For 15 crystals of three elements, the table gives the volume per atom, formation energy and net spin moment per atom calculated with PBE+U in VASP 6.6.1.

```
crystal     structure  volume per atom (Å³)  formation energy (eV/atom)  net moment per atom (μB)
LiEuBi           Pnma                  28.8                      -0.828                     0.000
Eu2ZnAs2       P6_3mc                  26.9                      -0.918                     2.792
Ca3Gd2Al9         R3m                  22.1                      -0.338                     0.000
EuSi2Ge4         Cmcm                  21.6                      -0.106                     1.019
GdMn6Sn6       P6/mmm                  17.9                      -0.121                     0.446
K4Co3O5           P-1                  16.9                      -1.375                     0.000
SrMn2F10           Pc                  16.4                      -2.892                     0.462
EuCr4Al8       I4/mmm                  15.9                      -0.115                     0.302
Mn3FeF10       P2_1/c                  13.9                      -2.823                     1.357
EuIr12B6         R-3m                  13.2                      -0.238                     0.359
Gd2Fe12Si7        P-6                  13.0                      -0.402                     0.150
Na2Ni2O3       P2_1/c                  12.9                      -1.280                     0.000
Sr4V3O10         C2/m                  12.8                      -2.952                     0.176
Mg2MnO4          Pbam                   9.8                      -2.555                     0.429
GdFe12C6         R-3m                   9.4                       0.014                     0.360
```

Volume per atom shows no clear dependence on formation energy here. Averaged over the 5 crystals that contain europium, the volume per atom is 21.3 Å³. For the rest it is 14.5 Å³. Volume per atom ranges from 9.4 Å³ for GdFe12C6 to 28.8 Å³ for LiEuBi.